We calculate the birefringence and mean nearest-neighbour distance of 14 crystals of three elements with r2SCAN, using the unnamed code, and collect the values in the table below.

```
crystal	birefringence, extraordinary less ordinary index	mean nearest-neighbour distance (Å)
Zn3BeTe4 (P-43m)	0.000	2.54
MgZnSe2 (R3m)	-0.051	2.49
Zn6Se5S (P31m)	0.025	2.40
Al4AsP3 (R3m)	0.001	2.38
Zr3SnO8 (I-42m)	-0.106	2.04
ZrSn3O8 (I-42m)	-0.072	2.01
TiSnO4 (I4_1md)	0.152	1.97
AlAgO2 (P6_3/mmc)	-0.099	1.97
LiTaO3 (R3c)	0.009	1.94
RbReO4 (I4_1/a)	0.025	1.93
LiNbO3 (R3c)	-0.057	1.91
ScAlO3 (R-3c)	-0.092	1.91
LiAlO2 (R3m)	-0.047	1.76
HfSiO4 (F-43m)	0.000	1.67
```

Sorting by mean nearest-neighbour distance leaves the birefringence without a recognizable pattern. A close match in mean nearest-neighbour distance (1.93 Å for RbReO4, 1.91 Å for ScAlO3) comes with a clear difference in birefringence (0.025 for RbReO4, -0.092 for ScAlO3).